## Values of distance to the site's neighbours and maximum gap near the Fermi level for a set of point defects in crystals that contain carbon

Below are the distance to the site's neighbours and maximum gap near the Fermi level of 11 point defects in crystals that contain carbon, all calculated with PBEsol in the unnamed plane-wave code.

```
crystal   crystal structure                                                                defect  mean distance to neighbours (Å)  max. gap near the Fermi level (eV)
VGaC2                    Cm                                            Sn-doped, cell of 40 atoms                           2.1408                               0.494
K2PtC2                P-3m1                                             N-doped, cell of 30 atoms                           1.2170                               0.677
Si4SnC5                 R3m                                             P-doped, cell of 40 atoms                           1.8485                               0.959
HfSiC2               P6_3mc  Al-doped, +0.8% biaxial strain in the (0001) plane, cell of 32 atoms                           2.0647                               1.070
CuCSN                   R3m                                            Br-doped, cell of 32 atoms                           1.7857                               1.081
TiSiC2                  R3m                                                               6.25% N                           1.9465                               1.140
SiC                  P6_3mc                                             B-doped, cell of 32 atoms                           1.9452                               1.426
CdCN2                  R-3m                                            Al-doped, cell of 32 atoms                           2.0410                               1.666
CaZnC2O6                R-3                                            Al-doped, cell of 40 atoms                           1.7688                               3.772
Si3CO8                   C2                                            In-doped, cell of 48 atoms                           2.0491                               4.570
CO2                  P3_121                                             B-doped, cell of 54 atoms                           1.4563                               6.148
```

Between the maximum gap near the Fermi level and the distance to the site's neighbours there is no clear connection in these results. In terms of distance to the site's neighbours, the range runs from 1.2170 Å for N-doped K2PtC2 up to 2.1408 Å for Sn-doped VGaC2.